Crystals of two elements: maximum atomic spin moment, mean nearest-neighbour distance and density

In the following table I have gathered the maximum atomic spin moment, mean nearest-neighbour distance and density of 7 crystals of two elements, which were obtained from RPBE calculations carried out in SIESTA. Unlike the other columns, the mean atomic mass was not calculated but taken from the formula of each crystal.

```
crystal,max. spin moment of an atom (μB),mean nearest-neighbour distance (Å),mean atomic mass (u),density (g/cm³)
CrAu4 (I4/m),4.0,2.94,167.98,15.251
HfCu (CsCl type),0.0,2.83,121.02,11.576
AgRu (WC type),1.2,2.78,104.47,10.588
FePt (CsCl type),3.1,2.67,125.46,14.163
MnZn (CsCl type),3.7,2.65,60.16,6.952
NbNi3 (Cu3Au type),0.3,2.63,67.25,8.726
Co3Ru (Cmmm),1.9,2.56,69.47,9.520
```

At 15.251 g/cm³, the density of CrAu4 is the highest in the table, whereas MnZn has the lowest density, with 6.952 g/cm³. The ranking of the crystals by density matches their ranking by mean atomic mass exactly.